### Computed maximum shift of a host atom and outward shift of the neighbours for point defects in crystals that contain cobalt

The following table summarizes the maximum shift of a host atom and outward shift of the neighbours calculated for 12 point defects in crystals that contain cobalt, where every calculation used MEAM in LAMMPS.

| crystal | crystal structure | defect | max. shift of a host atom (Å) | mean outward shift of neighbours (Å) |
|---|---|---|---|---|
| MnFeCo3Ni3 | R-3m | Fe-on-Co antisite, cell of 32 atoms | 0.017 | 0.01 |
| MnCoNi6 | P4/mmm | Mn-on-Ni antisite (next to 4 Mn and 8 Ni), cell of 32 atoms | 0.014 | 0.01 |
| Mn3Co2Ni7 | P2/m | Ni vacancy (site 5 of 5), cell of 23 atoms | 0.038 | 0.01 |
| Fe4Co | I4/m | Fe-on-Co antisite, cell of 25 atoms | 0.010 | 0.01 |
| FeCo2Ni | P3m1 | Ni vacancy, cell of 35 atoms | 0.022 | 0.00 |
| Co | fcc | Co vacancy, cell of 26 atoms | 0.013 | -0.01 |
| MnFeCoNi5 | P4/mmm | Co vacancy, cell of 31 atoms | 0.127 | -0.01 |
| Co2Pd | Immm | Co-on-Pd antisite, cell of 27 atoms | 0.029 | -0.03 |
| Al3Co2Ni | P-3m1 | Ni vacancy, cell of 35 atoms | 0.041 | -0.04 |
| FeCo | Cmmm | Fe vacancy, cell of 31 atoms | 0.113 | -0.09 |
| CoCu5 | R-3m | Co vacancy, cell of 23 atoms | 0.105 | -0.10 |
| Fe6Co5Ni | Pmmm | Co vacancy (site 1 of 3), cell of 23 atoms | 0.125 | -0.12 |

A mean outward shift of the neighbours of 0.01 Å is found for the 4 crystals that contain manganese, against -0.05 Å for the remaining crystals. In general, a larger outward shift of the neighbours goes along with a smaller maximum shift of a host atom in this set. For the Ni vacancy in Mn3Co2Ni7 and the Co vacancy in Co the tendency does not hold. With 0.01 Å, the outward shift of the neighbours of the Ni vacancy in Mn3Co2Ni7 is larger than the -0.01 Å of the Co vacancy in Co, yet its maximum shift of a host atom, 0.038 Å, is larger than 0.013 Å.